Table of calculated mean nearest-neighbour distance and surface energy for films with (11-20) faces

The mean nearest-neighbour distance and surface energy reported here for 13 films with (11-20) faces are calculated values. They were obtained with UPET, using PET-OMat-S.

| crystal | crystal structure | film | mean nearest-neighbour distance (Å) | surface energy (J/m²) |
|---|---|---|---|---|
| InAgSe2(11-20) | R-3m | 3.9 Å | 2.492 | 0.046 |
| Li2ICl(11-20) | R-3m | 8.0 Å | 2.450 | 0.076 |
| KBrO3(11-20) | R3m | 6.0 Å | 1.899 | 0.104 |
| PbS(11-20) | P6_3mc | 4.1 Å | 2.699 | 0.191 |
| Ge3C(11-20) | P-6m2 | 5.5 Å | 2.122 | 0.229 |
| CdNiSe2(11-20) | R3m | 4.1 Å | 2.346 | 0.271 |
| InTl(11-20) | R-3m | 7.0 Å | 3.240 | 0.290 |
| PdRuSi4(11-20) | R-3m | 8.1 Å | 2.431 | 1.102 |
| TiAl(11-20) | WC type | 5.8 Å | 2.693 | 1.439 |
| FePd(11-20) | R-3m | 6.8 Å | 2.571 | 1.744 |
| WMoN2(11-20) | P6_3/mmc | 4.3 Å | 2.075 | 2.316 |
| FeCo(11-20) | WC type | 6.1 Å | 2.368 | 2.317 |
| NbN(11-20) | WC type | 10.4 Å | 2.174 | 2.727 |

With 2.727 J/m², NbN(11-20) has the highest surface energy of all crystals in the table, whereas the surface energy of InAgSe2(11-20) is lowest, at 0.046 J/m². When the crystals are compared by surface energy, no consistent trend in the mean nearest-neighbour distance is observed.